We start with a table of 13 point defects in crystals that contain tellurium. Its columns show the density of states near the Fermi level and outward shift of the neighbours, each calculated with VASP 6.6.1 at the rev-vdW-DF2 level.

| crystal | crystal structure | defect | DOS within 0.4 eV of the Fermi level (states/eV per atom) | mean outward shift of neighbours (Å) |
|---|---|---|---|---|
| PtTe | R-3m | Pt vacancy, cell of 27 atoms | 0.49 | -0.272 |
| ZrPbTe3 | R3m | Te vacancy (site 3 of 3), cell of 34 atoms | 0.34 | -0.252 |
| GaGe2SbTe5 | P3m1 | Ge vacancy (site 2 of 2), cell of 35 atoms | 0.38 | -0.059 |
| Pt4TeSe3S4 | Cm | S-on-Se antisite (site 3 of 3), cell of 24 atoms | 0.21 | -0.037 |
| FeTe | P4/nmm | Te vacancy, cell of 31 atoms | 0.79 | 0.008 |
| TiWMo2Te8 | Pmm2 | Ti-on-Mo antisite (site 1 of 2), cell of 24 atoms | 0.66 | 0.010 |
| ZrHfTe2S2 | Pm | Zr vacancy, cell of 23 atoms | 0.35 | 0.039 |
| PtTeSe | P-3m1 | Se vacancy, cell of 23 atoms | 0.39 | 0.099 |
| HfMoTeSe3 | P3m1 | Te-on-Mo antisite, cell of 24 atoms | 0.59 | 0.177 |
| TaWTeS3 | P3m1 | Te-on-W antisite, cell of 24 atoms | 0.51 | 0.223 |
| NbWTe4 | P-6m2 | Te-on-Nb antisite, cell of 24 atoms | 0.41 | 0.274 |
| HfTe2 | CdI2 type | Te vacancy, cell of 26 atoms | 0.42 | 0.312 |
| Hf4TeSe7 | P3m1 | Se vacancy (site 7 of 7), cell of 35 atoms | 0.33 | 0.328 |

If you compare the density of states near the Fermi level with the outward shift of the neighbours, you will not find any clear pattern here. The highest density of states near the Fermi level in this table is that of the Te vacancy in FeTe, 0.79 states/eV per atom, while the lowest is that of the S-on-Se antisite in Pt4TeSe3S4, 0.21 states/eV per atom.